We calculated the densities of states near the Fermi level of 12 crystals that contain lanthanum at the AM05 level with VASP. The values are listed in the table below. Prior to these calculations, the geometries were optimised with PBEsol. The mean atomic mass is fixed by the chemical formula and is therefore not a result of the calculations.

```
crystal     structure  mean atomic mass (u)  DOS within 0.2 eV of the Fermi level (states/eV per atom)
LaPt5          P6/mmm                185.72                                                      0.717
LaHfCoAu         Amm2                143.33                                                      0.808
LaNbCoAu         Amm2                121.93                                                      0.884
LaZrCoAu         Amm2                121.51                                                      0.877
CsLaZr2Se6      P-6m2                 92.81                                                      0.289
La2AlGaSe6     P4/mmm                 84.84                                                      0.256
CsLaTi2Se6      P-6m2                 84.14                                                      0.367
LaTaCd2N4       I-4m2                 75.09                                                      0.066
La2HfCoO6      P4/mmm                 61.12                                                      0.176
LaFe2PbO6         R32                 55.38                                                      0.361
LaTi2PbO6         R32                 53.78                                                      0.290
LaAl2PbO6         R32                 49.61                                                      0.245
```

- There is a broad tendency for the density of states near the Fermi level to increase with the mean atomic mass: entries with a higher mean atomic mass mostly show a higher density of states near the Fermi level.
- La2AlGaSe6 and LaFe2PbO6 provide a counterexample. The mean atomic mass of La2AlGaSe6 is higher (84.84 u against 55.38 u), but the density of states near the Fermi level of La2AlGaSe6 is lower (0.256 states/eV per atom against 0.361 states/eV per atom).
- The mean density of states near the Fermi level is 0.856 states/eV per atom for the 3 crystals that contain gold and 0.307 states/eV per atom for those that do not.